Surface energy and mean nearest-neighbour distance of films with (001) faces

I used MACE with MACE-MPA-0+D3(BJ) to calculate the surface energy and mean nearest-neighbour distance of 9 films with (001) faces, and the table lists the results.

<table>
<tr><th>crystal</th><th>crystal structure</th><th>film</th><th>surface energy (J/m²)</th><th>mean nearest-neighbour distance (Å)</th></tr>
<tr><td>RbAuTe(001)</td><td>Pmma</td><td>21.6 Å</td><td>0.249</td><td>2.966</td></tr>
<tr><td>AgCl(001)</td><td>rock salt</td><td>8.4 Å</td><td>0.371</td><td>2.749</td></tr>
<tr><td>MgSe(001)</td><td>rock salt</td><td>16.3 Å</td><td>0.583</td><td>2.670</td></tr>
<tr><td>InSe(001)</td><td>Pnnm</td><td>10.3 Å</td><td>0.588</td><td>2.622</td></tr>
<tr><td>AlAs(001)</td><td>Pa-3</td><td>3.5 Å</td><td>0.668</td><td>2.423</td></tr>
<tr><td>TiO2(001)</td><td>P2_1/c</td><td>7.5 Å</td><td>0.939</td><td>1.846</td></tr>
<tr><td>MgTi2O5(001)</td><td>Cmcm</td><td>15.2 Å</td><td>1.473</td><td>1.867</td></tr>
<tr><td>LiMgN(001)</td><td>Pnma</td><td>7.5 Å</td><td>2.254</td><td>2.007</td></tr>
<tr><td>HfO2(001)</td><td>P4_2/mnm</td><td>8.0 Å</td><td>2.357</td><td>2.007</td></tr>
</table>

Where one crystal has a larger mean nearest-neighbour distance than another, its surface energy is in most cases lower. HfO2(001) does not fit this tendency: its mean nearest-neighbour distance is larger than that of TiO2(001) (2.007 Å against 1.846 Å), yet its surface energy is higher (2.357 J/m² against 0.939 J/m²).